### Maximum zone-centre phonon frequency without LO shift, elastic constant C12, elastic constant C13 and Debye temperature of crystals of space group I4/mmm

For 13 crystals of space group I4/mmm, the maximum zone-centre phonon frequency without LO shift, elastic constant C12, elastic constant C13 and Debye temperature were calculated with PET-OMAD-S in UPET and are given in the table.

| crystal | max. phonon at Γ, no LO shift (cm⁻¹) | C12 (GPa) | C13 (GPa) | elastic Debye temperature (K) |
|---|---|---|---|---|
| Nb4CN2 | 696.0 | 115.9 | 141.9 | 556 |
| NbPd3 | 202.4 | 175.1 | 163.6 | 376 |
| LaRu2P2 | 377.6 | 114.6 | 58.0 | 369 |
| Ti2Ag | 283.8 | 40.5 | 99.5 | 284 |
| Pd8Mo | 217.2 | 125.2 | 177.2 | 335 |
| Al3Cu | 330.4 | 77.7 | 59.3 | 355 |
| SnPb4Te5 | 109.1 | 51.8 | 3.1 | 166 |
| K3BrCl2 | 140.5 | 16.2 | 5.9 | 204 |
| KCu2Se2 | 198.7 | 24.5 | 28.3 | 216 |
| TaW2 | 197.1 | 192.2 | 189.0 | 297 |
| ScCu2Si2 | 518.8 | 69.4 | 91.1 | 462 |
| V2Al | 342.7 | 153.3 | 95.9 | 478 |
| Al4Pt | 310.2 | 79.3 | 70.9 | 337 |

Crystals with a higher Debye temperature mostly have a higher maximum zone-centre phonon frequency without LO shift as well. NbPd3 goes against this: its Debye temperature is higher than that of Al4Pt (376 K against 337 K), yet its maximum zone-centre phonon frequency without LO shift is lower (202.4 cm⁻¹ against 310.2 cm⁻¹).